**Calculated band gap, effective hole mass and effective electron mass of crystals that contain nitrogen**

Here are the band gap, effective hole mass and effective electron mass I calculated for 6 crystals that contain nitrogen, using BLYP as implemented in SIESTA. For the structures, I took the ones previously relaxed with r2SCAN. I included the mean atomic mass, though it comes from the formula alone and not from the calculations.

| crystal | mean atomic mass (u) | band gap (eV) | hole mass (mₑ) | electron mass (mₑ) |
|---|---|---|---|---|
| Si3N4 (Fd-3m) | 20 | 3.623 | 0.83 | 0.39 |
| Sc3Al2GaN6 (Cm) | 29 | 2.381 | 0.63 | 0.83 |
| Al5InN6 (P4/mmm) | 28 | 2.227 | 0.47 | 0.47 |
| YAl5N6 (P4/mmm) | 26 | 0.677 | 0.27 | 0.18 |
| YSc6InN8 (C2/m) | 37 | 0.492 | 0.40 | 0.29 |
| Ga3In2N5 (R3m) | 51 | 0.346 | 0.21 | 0.07 |

The band gap and the effective hole mass broadly go together here, so that a larger band gap usually comes with a larger effective hole mass. Not every pair fits, though. YAl5N6 has a band gap of 0.677 eV and YSc6InN8 one of 0.492 eV, so YAl5N6 is the one with the larger band gap, and still its effective hole mass of 0.27 mₑ is smaller than the 0.40 mₑ of YSc6InN8. No crystal in the table has an effective hole mass above that of Si3N4, which is 0.83 mₑ, or below that of Ga3In2N5, which is 0.21 mₑ.